# Work function and density of states near the Fermi level, calculated for sheets that contain sulfur

Calculated values of work function and density of states near the Fermi level are given for 7 sheets that contain sulfur. The calculations used LDA in GPAW. The crystal structures had been relaxed beforehand with rev-vdW-DF2.

```
crystal,form,work function (eV),DOS within 0.2 eV of the Fermi level (states/eV per atom)
HfCrTe2S2,single layer,5.434,0.41
Ga2FeS4,single layer,4.354,0.67
HfVTe2S2,2 layers,5.303,0.68
NiSBr,single layer,5.669,0.64
MnSeS,single layer,5.603,0.47
NbS2,3 layers,6.368,0.91
Ti2W2Te7S,single layer,5.060,0.61
```

Of all the entries, NbS2 has the highest density of states near the Fermi level, at 0.91 states/eV per atom. The lowest density of states near the Fermi level, 0.41 states/eV per atom, is found for HfCrTe2S2. No clear link between the work function and the density of states near the Fermi level appears in these data.